**Calculated volume per atom and band gap for crystals that contain tellurium**

Below are volume per atom and band gap of 15 crystals that contain tellurium. None of the values is measured. They were computed in the unnamed plane-wave code with r2SCAN+rVV10. Unlike the other columns, the mean atomic mass is taken from the formula.

| crystal | structure | mean atomic mass (u) | volume per atom (Å³) | band gap (eV) |
|---|---|---|---|---|
| Te2C | Pa-3 | 89.07 | 35.266 | 1.38 |
| Te2C | R-3c | 89.07 | 33.799 | 1.08 |
| PbTe | rock salt | 167.40 | 34.160 | 1.02 |
| Te2C | Pbcn | 89.07 | 34.108 | 0.90 |
| MoTe2 | P6_3/mmc | 117.05 | 25.680 | 0.87 |
| Te2C | Cmce | 89.07 | 33.380 | 0.54 |
| Pb6Te3SeS2 | Pmmm | 147.42 | 30.912 | 0.21 |
| SnPb3Te4 | Pm-3m | 156.34 | 33.581 | 0.20 |
| Pt3Te4 | R-3m | 156.52 | 23.691 | 0.00 |
| TiMoTeSeS2 | P3m1 | 69.08 | 21.064 | 0.00 |
| TiMoTe2S2 | P3m1 | 77.19 | 22.410 | 0.00 |
| Hg6Te3SeS2 | Pmmm | 144.12 | 24.729 | 0.00 |
| Ti3Te4 | R-3m | 93.43 | 25.809 | 0.00 |
| Sn3Te4 | R-3m | 123.79 | 32.890 | 0.00 |
| Te2C | CdI2 type | 89.07 | 21.052 | 0.00 |

The trend is positive. A larger band gap usually comes with a larger volume per atom. The trend fails for MoTe2 and SnPb3Te4. By band gap, MoTe2 is ahead: 0.87 eV against 0.20 eV. By volume per atom, the result is smaller for MoTe2: 25.680 Å³ against 33.581 Å³. The 5 crystals that contain carbon have a mean band gap of 0.78 eV. The others average 0.23 eV.